## Calculated change in volume per atom, distance to the site's neighbours and substitution energy of point defects in crystals that contain aluminium

We calculated the change in volume per atom, distance to the site's neighbours and substitution energy of 14 point defects in crystals that contain aluminium with MACE-MPA-0+D3(BJ) in MACE. The table collects the results.

| crystal | crystal structure | defect | change in volume (%) | mean distance to neighbours (Å) | substitution energy (eV) |
|---|---|---|---|---|---|
| ScAl2InN4 | I-4 | Si-doped, −1% biaxial strain in the (001) plane, cell of 32 atoms | -2.655 | 1.813 | -2.089 |
| GaAlN2 | Cm | C-doped, cell of 36 atoms | 0.519 | 1.927 | 3.360 |
| ZnAl2SiO6 | P-3m1 | Ga-doped, cell of 40 atoms | 0.149 | 2.029 | 0.868 |
| AlIn3O6 | R3 | Zr-doped, cell of 40 atoms | 3.126 | 2.107 | -0.702 |
| Al2O3 | R-3c | In-doped, cell of 40 atoms | 3.183 | 2.117 | 4.905 |
| AlGaO3 | R3 | Zn-doped, cell of 40 atoms | 0.272 | 2.170 | 4.906 |
| Al6As3P2N | P31m | Er-doped, cell of 36 atoms | 1.957 | 2.257 | -0.563 |
| AlAgS2 | I-42d | Ti-doped, cell of 32 atoms | 0.459 | 2.293 | -0.050 |
| Al2SeS | R3m | P-doped, cell of 32 atoms | 0.749 | 2.323 | 1.580 |
| AlGaIn4N6 | P3m1 | S-doped, cell of 36 atoms | 2.650 | 2.433 | 0.598 |
| Al4TeSe2S | P3m1 | Zn-doped, +0.75% biaxial strain in the (0001) plane, cell of 32 atoms | 1.102 | 2.491 | 0.540 |
| AlGa4InAs2P4 | Cm | Se-doped, cell of 36 atoms | 0.703 | 2.564 | -0.147 |
| Mg2Al2Se5 | P-3m1 | In-doped, cell of 36 atoms | 1.403 | 2.602 | 0.813 |
| Al2In4Sb5P | P3m1 | Te-doped, cell of 36 atoms | 0.132 | 2.836 | -0.326 |

For these crystals, change in volume per atom and substitution energy are not clearly related. The substitution energy is highest for Zn-doped AlGaO3 (4.906 eV) and lowest for Si-doped ScAl2InN4 (-2.089 eV).

Averaged over the 5 crystals that contain indium, the substitution energy is -0.533 eV. The remaining crystals average 1.818 eV. For Zr-doped AlIn3O6 and In-doped Al2O3, the change in volume per atom is almost the same (3.126 %, 3.183 %), while the substitution energy differs clearly (-0.702 eV, 4.905 eV).

All defects are neutral. Their energies are given for exchange of atoms with the pure elements.